## Calculated lattice parameter c, volume per atom and band gap for crystals of space group R-3m that contain hydrogen

We used GPAW with r2SCAN to calculate the lattice parameter c, volume per atom and band gap of 10 crystals of space group R-3m that contain hydrogen, and the table summarizes what came out.

| crystal | c (Å) | volume per atom (Å³) | band gap (eV) |
|---|---|---|---|
| Cu2H3BrO3 | 14.162 | 11.1 | 0.000 |
| Cu2H3ClO3 | 13.824 | 10.6 | 0.000 |
| GaIn3H12 | 16.762 | 15.6 | 0.884 |
| AlGa3H12 | 15.907 | 12.2 | 1.186 |
| AgHF2 | 14.171 | 14.0 | 1.969 |
| Al3GaH12 | 15.809 | 11.7 | 2.590 |
| Na2HCl | 18.292 | 18.3 | 4.615 |
| Li2HCl | 16.139 | 13.2 | 4.645 |
| NaHF2 | 13.753 | 11.7 | 7.795 |
| LiHF2 | 13.184 | 8.5 | 9.056 |

On the whole, crystals with a larger volume per atom also tend to have a larger lattice parameter c, although the trend is not without exceptions. AgHF2 and AlGa3H12 run against this tendency. Although the volume per atom of AgHF2 is larger, 14.0 Å³ as against 12.2 Å³, its lattice parameter c (14.171 Å) is smaller than that of AlGa3H12 (15.907 Å). The mean lattice parameter c is 13.703 Å among the 3 crystals that contain fluorine and 15.842 Å among those that do not.